# Lattice parameter c, band gap and shear modulus in a set of crystals of space group Pmm2 that contain oxygen

For 11 crystals of space group Pmm2 that contain oxygen, the lattice parameter c, band gap and shear modulus given below were calculated with PBE using the unnamed code.

\begin{tabular}{lrrr}
\hline
crystal & c (Å) & band gap (eV) & shear modulus (GPa) \\
\hline
Ca2TiSnO6 & 4.231 & 2.645 & 25 \\
SrTi2PbO6 & 4.757 & 2.260 & 40 \\
SrCaZr2O6 & 4.294 & 3.385 & 47 \\
SrZr2PbO6 & 4.277 & 3.353 & 52 \\
SrCaHf2O6 & 4.219 & 3.744 & 56 \\
SrHf2PbO6 & 4.213 & 3.333 & 60 \\
SrCaSn2O6 & 4.132 & 1.082 & 64 \\
SrSn2PbO6 & 4.147 & 0.931 & 71 \\
BaSrZr2O6 & 4.215 & 3.256 & 77 \\
KLaSn2O6 & 4.096 & 1.179 & 79 \\
BaSrHfTiO6 & 4.179 & 2.551 & 82 \\
\hline
\end{tabular}

The lattice parameter c and the shear modulus tend to move in opposite directions: a larger lattice parameter c usually means a lower shear modulus. SrCaZr2O6 and Ca2TiSnO6 go against this tendency: SrCaZr2O6 has the larger lattice parameter c (4.294 Å against 4.231 Å), yet its shear modulus, 47 GPa, is higher than that of Ca2TiSnO6, 25 GPa. Among these crystals, Ca2TiSnO6 has the lowest shear modulus, 25 GPa, while that of BaSrHfTiO6 is highest, 82 GPa. Although the lattice parameter c of Ca2TiSnO6 (4.231 Å) is close to that of SrHf2PbO6 (4.213 Å), their shear moduli differ clearly: 25 GPa against 60 GPa. The 4 crystals that contain calcium have a mean shear modulus of 48 GPa, the others one of 66 GPa.